Calculated formation energy and mean nearest-neighbour distance of crystals of space group P3m1 that contain nitrogen

The table lists formation energy and mean nearest-neighbour distance for 7 crystals of space group P3m1 that contain nitrogen, calculated with r2SCAN+D4 in the unnamed plane-wave code.

| crystal | formation energy (eV/atom) | mean nearest-neighbour distance (Å) |
|---|---|---|
| In6AsPN4 | -0.05 | 2.243 |
| In3P2N | -0.12 | 2.355 |
| GaIn2N3 | -0.26 | 2.042 |
| Ga2PN | -0.32 | 2.060 |
| Ga6AsPN4 | -0.35 | 2.026 |
| Ga5InN6 | -0.58 | 1.951 |
| Al6AsPN4 | -0.99 | 1.981 |

A larger mean nearest-neighbour distance mostly goes with a higher formation energy in this table. In3P2N and In6AsPN4 do not follow this tendency. In3P2N has the larger mean nearest-neighbour distance (2.355 Å against 2.243 Å), but its formation energy is lower (-0.12 eV/atom against -0.05 eV/atom).

The mean nearest-neighbour distance increases steadily through the series Al6AsPN4 1.981 Å, Ga6AsPN4 2.026 Å, In6AsPN4 2.243 Å, in which one element is replaced by the next heavier member of its group. The mean nearest-neighbour distance ranges from 1.951 Å for Ga5InN6 to 2.355 Å for In3P2N.

The results do not address whether each crystal can be made. Not all of them have been made, and some exist only on paper.